## Crystals that contain sulfur and their volume per atom, median optical transition energy and refractive index at 193 nm

Below, 16 crystals that contain sulfur are listed together with their volume per atom, median optical transition energy and refractive index at 193 nm. All values were computed in GPAW with PBEsol.

| crystal | volume per atom (Å³) | median optical transition energy (eV) | refractive index at 193 nm |
|---|---|---|---|
| Mg4GaInAg2S8 (Amm2) | 22.5 | 5.978 | 2.467 |
| ZnS (P6_3mc) | 19.2 | 6.112 | 2.309 |
| AlGa2Ag3S6 (P31c) | 18.3 | 4.375 | 2.285 |
| Ba3P2S8 (P-3m1) | 24.8 | 5.982 | 2.224 |
| Mg3ZnS4 (P-43m) | 21.7 | 6.569 | 2.129 |
| Ba3AsPS8 (P3m1) | 25.3 | 5.734 | 2.105 |
| YCuS2 (P-4m2) | 22.5 | 4.142 | 1.984 |
| Ba3As2S8 (P-3m1) | 25.9 | 5.557 | 1.981 |
| Ga2TeS2 (I4_1md) | 25.4 | 4.889 | 1.933 |
| CuCSN (P6_3mc) | 16.7 | 4.958 | 1.911 |
| AlGa3Te2Se2S2 (P1) | 26.7 | 4.789 | 1.861 |
| CuSiAsS (R3m) | 18.9 | 3.704 | 1.770 |
| CuSiBiS (R3m) | 22.6 | 2.847 | 1.500 |
| MgPb2SeS2 (I4/mmm) | 24.0 | 3.223 | 1.496 |
| ScAg2BiS4 (P2/m) | 20.0 | 2.993 | 1.473 |
| Ge8TeSe2S5 (Cm) | 21.4 | 1.697 | 1.413 |

The refractive index at 193 nm ranges from 1.413 for Ge8TeSe2S5 to 2.467 for Mg4GaInAg2S8. Refractive index at 193 nm and median optical transition energy are positively correlated in this set: crystals whose refractive index at 193 nm is higher mostly have a higher median optical transition energy. One exception concerns AlGa2Ag3S6 and Ba3As2S8. The refractive index at 193 nm is higher for AlGa2Ag3S6 (2.285) than for Ba3As2S8 (1.981), whereas the median optical transition energy is lower for AlGa2Ag3S6 (4.375 eV) than for Ba3As2S8 (5.557 eV).